Calculated Poisson's ratio and band gap for crystals that contain germanium

The table lists the Poisson's ratio and band gap of 12 crystals that contain germanium, calculated with PBEsol in VASP. One column is not a calculated result: the mean atomic mass, which is fixed by the formula.

| crystal | structure | mean atomic mass (u) | Poisson's ratio | band gap (eV) |
|---|---|---|---|---|
| ZrPdGe | half-Heusler | 90.1 | 0.320 | 0.68 |
| HfGe2SnO8 | Cmmm | 47.5 | 0.285 | 1.77 |
| TiGe | rock salt | 60.2 | 0.387 | 0.00 |
| PdGeO2 | P4/mmm | 52.8 | 0.405 | 0.00 |
| SiGe3N4O2 | P1 | 33.4 | 0.199 | 3.27 |
| CoSiGe | P4/nmm | 53.2 | 0.348 | 0.00 |
| Ni3Ge2 | P-6m2 | 64.3 | 0.342 | 0.00 |
| Pd6SiGe2 | P-6 | 90.2 | 0.378 | 0.00 |
| MgCdGe2As4 | I-4 | 72.7 | 0.302 | 0.25 |
| ScNbGe2O8 | I-4m2 | 34.3 | 0.319 | 3.17 |
| CaGeO3 | cubic perovskite | 32.1 | 0.231 | 0.84 |
| Ti2NiPtGe2 | P-4m2 | 82.5 | 0.299 | 0.34 |

For the Poisson's ratio, the extremes are PdGeO2 at 0.405 and SiGe3N4O2 at 0.199. In most cases, a crystal with a larger band gap has a lower Poisson's ratio. The tendency does not hold for ZrPdGe and MgCdGe2As4: ZrPdGe has the larger band gap, 0.68 eV against 0.25 eV, but a higher Poisson's ratio, 0.320 against 0.302. Grouping the crystals helps here: the 3 that contain palladium have a mean Poisson's ratio of 0.368, the rest a mean of 0.301.